**Comparison of crystals that contain aluminium by density and mean nearest-neighbour distance**

The 15 crystals that contain aluminium in the table were treated with MACE-MPA-0 in MACE, and their density and mean nearest-neighbour distance are given as calculated. The mean atomic mass is not a calculated result but follows directly from the chemical formula.

| crystal | mean atomic mass (u) | density (g/cm³) | mean nearest-neighbour distance (Å) |
|---|---|---|---|
| AlSbO4 (I-4) | 35.5 | 3.0 | 1.79 |
| AlGa2N3 (Cm) | 34.7 | 5.1 | 1.93 |
| Ba2Al2HgO6 (R-3m) | 56.8 | 5.4 | 1.97 |
| Al4AsN3 (Cm) | 28.1 | 3.5 | 1.98 |
| AlAuO2 (P6_3/mmc) | 64.0 | 9.2 | 1.99 |
| AlGa2Ag3O6 (C2/m) | 48.8 | 6.7 | 2.01 |
| TiAl2Bi3O9 (P4/mmm) | 58.2 | 8.4 | 2.06 |
| Al5Sb2P3 (C2) | 47.1 | 3.3 | 2.44 |
| AlGaSbP (P222_1) | 62.4 | 4.2 | 2.47 |
| MnZn2Al2Ni3 (P4mm) | 52.0 | 6.9 | 2.51 |
| AlInP2 (R-3m) | 50.9 | 4.6 | 2.60 |
| LiAl2Ir (Heusler) | 63.3 | 7.7 | 2.61 |
| AlFePtRh (Pmmm) | 95.2 | 11.3 | 2.65 |
| Zr6Al2Co (P-62m) | 73.4 | 6.1 | 2.78 |
| Ta2AlGa (Cmmm) | 114.7 | 11.4 | 2.81 |

Crystals with a higher mean atomic mass tend to have a larger mean nearest-neighbour distance as well. One departure from this trend concerns AlAuO2 and AlInP2. Although the mean atomic mass of AlAuO2 is higher (64.0 u versus 50.9 u), its mean nearest-neighbour distance is smaller (1.99 Å versus 2.60 Å). Among these crystals, the mean nearest-neighbour distance is largest for Ta2AlGa (2.81 Å) and smallest for AlSbO4 (1.79 Å). AlAuO2 and LiAl2Ir have nearly the same mean atomic mass, 64.0 u and 63.3 u, but clearly different values of mean nearest-neighbour distance, 1.99 Å and 2.61 Å.